# Point defects in crystals that contain aluminium compared by substitution energy and distance to the site's neighbours

Given: the substitution energy and distance to the site's neighbours of 9 point defects in crystals that contain aluminium, as calculated with MACE-MPA-0 in MACE 0.3.16.

| crystal | crystal structure | defect | substitution energy (eV) | mean distance to neighbours (Å) |
|---|---|---|---|---|
| GaAlP2 | P3m1 | Hg-doped, cell of 36 atoms | 1.80 | 2.583 |
| MgAl2O4 | spinel | Ge-doped, cell of 56 atoms | 4.78 | 1.948 |
| Al10WMo | P312 | In-doped, cell of 36 atoms | 1.10 | 2.838 |
| YAlO3 | Imma | Ti-doped, cell of 40 atoms | 2.81 | 2.061 |
| Al4CoCu2Ir | Cmm2 | Fe-doped, cell of 32 atoms | 0.49 | 2.735 |
| AlSi2O6 | C222 | Ge-doped, cell of 36 atoms | 1.53 | 1.744 |
| Al6Co | I4/mmm | Au-doped, cell of 35 atoms | 0.91 | 2.618 |
| Al2GaP3 | Cm | Zn-doped, cell of 24 atoms | 0.81 | 2.388 |
| ScAl2InO6 | R3 | Ge-doped, cell of 40 atoms | 4.15 | 1.949 |

The largest distance to the site's neighbours belongs to In-doped Al10WMo, at 2.838 Å, and the smallest distance to the site's neighbours to Ge-doped AlSi2O6, at 1.744 Å. Crystals with a larger distance to the site's neighbours mostly have a lower substitution energy. In-doped Al10WMo breaks this tendency: its distance to the site's neighbours is larger than that of Zn-doped Al2GaP3 (2.838 Å against 2.388 Å), yet its substitution energy is higher (1.10 eV against 0.81 eV). Those that contain oxygen, 4 in all, average 1.925 Å in distance to the site's neighbours. The remaining crystals average 2.632 Å.